### Calculated density, volume per atom and Debye temperature for crystals that contain antimony

None of the values in this table are measured. The density, volume per atom and Debye temperature of these 12 crystals that contain antimony come from PET-MAD-S 1.6 calculations carried out in UPET.

| crystal | structure | density (g/cm³) | volume per atom (Å³) | elastic Debye temperature (K) |
|---|---|---|---|---|
| AlGa2SbAs2 | P3m1 | 4.88 | 24.821 | 308 |
| Ga5Sb3P2 | Imm2 | 5.14 | 25.080 | 302 |
| KBeSb | P6_3/mmc | 3.38 | 27.785 | 295 |
| AlInSbP | Pmm2 | 4.49 | 27.227 | 275 |
| YSb | rock salt | 5.87 | 29.817 | 264 |
| Ga4GeSb2Se | I-42m | 5.30 | 26.389 | 262 |
| Sr2Ag2SbAs | P-6m2 | 6.08 | 26.759 | 247 |
| AlGaInSb3 | Cm | 5.15 | 31.018 | 235 |
| InSb | R-3m | 7.00 | 28.080 | 211 |
| AlGa2Cd3Sb3Te3 | Cm | 5.41 | 32.031 | 203 |
| Cu3SbTe4 | C2/m | 7.12 | 24.001 | 190 |
| LiAg4Sb2 | R-3m | 7.94 | 20.365 | 126 |

The Debye temperature runs from 126 K for LiAg4Sb2 up to 308 K for AlGa2SbAs2. In most cases, going to a crystal with a higher Debye temperature brings a lower density. A counterexample is YSb, which has a higher Debye temperature than AlGaInSb3 (264 K against 235 K) and still a density that is higher (5.87 g/cm³ against 5.15 g/cm³).